Computed minimum direct gap and electron affinity in films with (110) faces

We calculated the minimum direct gap and electron affinity of 16 films with (110) faces with revPBE in GPAW and give the results in the table. Structural relaxation was done first, with PBEsol, and the calculations here were run on the resulting structures.

| crystal | crystal structure | film | minimum direct gap (eV) | electron affinity (eV) |
|---|---|---|---|---|
| NiS2(110) | Pa-3 | 3.9 Å | 0.184 | 5.169 |
| Zn2SeO(110) | – | 8 Å, O at the surface | 0.640 | 4.636 |
| WSnTe2S2(110) | Imm2 | 5.4 Å | 0.595 | 4.463 |
| CdGeAs2(110) | – | 8 Å, As at the surface | 0.849 | 4.248 |
| AgGaS2(110) | I-42d | 8.0 Å | 1.900 | 4.000 |
| Cd2Ge2BiAs3(110) | – | 8 Å, Bi at the surface | 0.677 | 3.922 |
| ScInN2(110) | P4/mmm | 9.1 Å | 0.629 | 3.572 |
| ZnSe(110) | – | 8 Å, Se at the surface | 2.051 | 3.543 |
| CaYAsS(110) | P4/mmm | 11.4 Å | 0.342 | 3.522 |
| GaP(110) | zinc blende | 3.8 Å | 2.244 | 3.470 |
| PbSe(110) | rock salt | 8.6 Å | 1.141 | 3.243 |
| Zn2TeSe(110) | – | 8 Å, Te at the surface | 1.807 | 3.129 |
| ZrO2(110) | I4_1/amd | 5.7 Å | 3.764 | 2.816 |
| AlN(110) | zinc blende | 10.8 Å | 2.780 | 2.793 |
| NaCl(110) | rock salt | 7.9 Å | 4.507 | 1.710 |
| CsCl(110) | CsCl type | 11.5 Å | 4.415 | 0.894 |

As a tendency, the crystals with the larger minimum direct gaps are those with the smaller electron affinities, with some exceptions. This does not hold for CdGeAs2(110) against CaYAsS(110). With 0.849 eV its minimum direct gap is larger than the 0.342 eV of CaYAsS(110), but its electron affinity is larger: 4.248 eV compared with 3.522 eV.